Worked example: distance to the site's neighbours and change in volume per atom of point defects in crystals that contain silver

Here we look at 14 point defects in crystals that contain silver. For each one, the distance to the site's neighbours and change in volume per atom were calculated with PET-MAD-S 1.6+D3(BJ), using UPET.

| crystal | crystal structure | defect | mean distance to neighbours (Å) | change in volume (%) |
|---|---|---|---|---|
| AlAgO2 | P6_3/mmc | Tl-doped, cell of 32 atoms | 2.16 | 5.7 |
| NaAgBrCl | R3m | 25% Pb | 2.96 | 5.0 |
| Na2Al3AgO6 | C2/m | Sn-doped, cell of 48 atoms | 2.06 | 3.3 |
| AlAgS2 | P3m1 | 5.56% Te | 2.59 | 2.8 |
| Ga3AgAs2Se2 | P-4m2 | Pb-doped, cell of 32 atoms | 2.76 | 2.5 |
| LiIn2AgTe4 | I-4 | Cd-doped, cell of 32 atoms | 2.83 | 1.4 |
| Ag3PS4 | Pmn2_1 | Se-doped, cell of 32 atoms | 2.20 | 0.9 |
| AgCl | rock salt | Br-doped, cell of 32 atoms | 2.82 | 0.8 |
| MgAg2SnTe4 | I-42m | In-doped, cell of 40 atoms | 2.83 | 0.7 |
| AgBiP2Se6 | R-3 | As-doped, cell of 40 atoms | 2.26 | -0.8 |
| VAg3Te4 | P-43m | Bi-doped, cell of 32 atoms | 2.75 | -0.9 |
| InAgSe2 | I-42d | 12.5% Ge | 2.41 | -1.1 |
| Cs2InAgCl6 | Fm-3m | Ga-doped, cell of 40 atoms | 2.39 | -1.6 |
| AgI | rock salt | 25% S | 2.98 | -9.0 |

Of the crystals in the table, AgI with 25% S has the largest distance to the site's neighbours, at 2.98 Å, and Sn-doped Na2Al3AgO6 has the smallest, at 2.06 Å. Sorting the table by change in volume per atom does not put the distance to the site's neighbours into any recognisable order. Among the crystals in the table, 3 contain aluminium. Their mean distance to the site's neighbours is 2.27 Å, whereas the mean for the others is 2.65 Å.